### Films with (11-20) faces that contain nitrogen: computed work function, mean nearest-neighbour distance and surface energy

We calculated work function, mean nearest-neighbour distance and surface energy for 12 films with (11-20) faces that contain nitrogen with r2SCAN in the unnamed code, and the results are collected in the table below.

\begin{tabular}{lrrrrr}
\hline
crystal & crystal structure & film & work function (eV) & mean nearest-neighbour distance (Å) & surface energy (J/m²) \\
\hline
YZrN2(11-20) & R-3m & 13.2 Å & 2.3 & 2.2496 & 2.59 \\
Zr3NbC2N2(11-20) & R-3m & 8.1 Å & 2.9 & 2.1752 & 3.07 \\
Hf2AlN(11-20) & P6\_3/mmc & 7.9 Å & 3.3 & 2.2998 & 2.16 \\
ZrHfNbN3(11-20) & P3m1 & 4.8 Å & 3.5 & 2.1455 & 2.71 \\
Nb2CN(11-20) & R-3m & 7.9 Å & 3.6 & 2.1023 & 2.85 \\
WN2(11-20) & P-6m2 & 4.3 Å & 3.7 & 1.5523 & 3.72 \\
ZrMoN2(11-20) & P-6m2 & 8.9 Å & 3.7 & 2.1129 & 1.77 \\
NbN(11-20) & WC type & 4.4 Å & 3.8 & 2.1130 & 3.22 \\
NbMoN2(11-20) & P3m1 & 7.3 Å & 3.9 & 2.0939 & 2.74 \\
HfMoN2(11-20) & P-6m2 & 8.9 Å & 3.9 & 2.1095 & 1.59 \\
TaNb2N3(11-20) & P-6m2 & 5.9 Å & 4.3 & 2.1058 & 3.21 \\
TiW2CN2(11-20) & P-6m2 & 5.7 Å & 4.4 & 2.0564 & 3.49 \\
\hline
\end{tabular}

Sorting by mean nearest-neighbour distance mostly sorts by work function in reverse: crystals with a larger mean nearest-neighbour distance generally show a smaller work function. Compare TaNb2N3(11-20) with WN2(11-20): TaNb2N3(11-20) has the larger mean nearest-neighbour distance, 2.1058 Å against 1.5523 Å, and still its work function is larger, 4.3 eV against 3.7 eV. Likewise, NbN(11-20) has a larger mean nearest-neighbour distance than Nb2CN(11-20) (2.1130 Å against 2.1023 Å), but a work function that is larger (3.8 eV against 3.6 eV). Crystals that contain zirconium (4 of them) average 3.1 eV in work function, compared with 3.9 eV for the remainder.